What follows are the calculated work function and surface energy of 11 films with (111) faces. The method was PBEsol, and the program was the unnamed code.

\begin{tabular}{lrrrr}
\hline
crystal & crystal structure & film & work function (eV) & surface energy (J/m²) \\
\hline
PdRu3(111) & Cu3Au type & 4.4 Å & 5.26 & 2.3 \\
Rb2SbCl6(111) & Fm-3m & 11.7 Å & 5.25 & 0.1 \\
FeNi3(111) & Cu3Au type & 8.1 Å & 5.17 & 2.4 \\
Ag(111) & fcc & 11.7 Å & 4.65 & 1.0 \\
ScAl3(111) & Cu3Au type & 9.4 Å & 4.34 & 1.4 \\
W(111) & bcc & 22.8 Å & 4.27 & 3.8 \\
Mo(111) & bcc & 8.1 Å & 4.12 & 3.4 \\
In(111) & bcc & 9.7 Å & 4.02 & 0.4 \\
Mg2Sc6O(111) & Fm-3m & 10.4 Å & 3.89 & 1.3 \\
Sn(111) & fcc & 8.4 Å & 3.71 & 0.4 \\
LaH2(111) & fluorite & 9.7 Å & 2.68 & 0.7 \\
\hline
\end{tabular}

W(111) has the highest surface energy in the table. The lowest belongs to Rb2SbCl6(111). The work function and the surface energy do not follow each other in any obvious way. A similar work function does not guarantee a similar surface energy. ScAl3(111) and W(111) show this, with work function values of 4.34 eV and 4.27 eV but surface energy values of 1.4 J/m² and 3.8 J/m².